Ionisation energy and electron affinity of films with (10-10) faces

What follows is a table of ionisation energy and electron affinity for 14 films with (10-10) faces, computed with HSE06@PBE in GPAW. The crystal structures had been relaxed with r2SCAN before these calculations.

```
crystal	crystal structure	film	ionisation energy (eV)	electron affinity (eV)
ZnSe(10-10)	wurtzite	10.4 Å	6.330	3.62
MgZn2Cd3O6(10-10)	P31m	5.1 Å	7.109	4.32
SiGe(10-10)	wurtzite	16.9 Å, H-capped	4.596	3.34
AlGaInAs3(10-10)	P6_3mc	3.5 Å	5.551	3.25
GaAs(10-10)	wurtzite	13.7 Å	5.207	3.71
Ga2InP3(10-10)	P6_3mc	3.4 Å	5.806	3.04
GaP(10-10)	wurtzite	13.3 Å	5.630	3.61
CdPbSe2(10-10)	P6_3mc	7.3 Å	5.739	3.65
HgSe(10-10)	P3_121	13.5 Å	6.344	4.57
AlAs(10-10)	wurtzite	10.5 Å	5.744	3.46
Pb6Te5Se(10-10)	P-3m1	3.9 Å	4.792	3.88
MgS(10-10)	wurtzite	3.5 Å	7.117	2.46
MgTe(10-10)	wurtzite	15.8 Å	6.272	3.05
ZnO(10-10)	wurtzite	5.6 Å	7.310	4.33
```

There's no obvious connection between electron affinity and ionisation energy in these numbers. Mean electron affinity: 4.09 eV for the 3 crystals that contain zinc, 3.46 eV for all the others.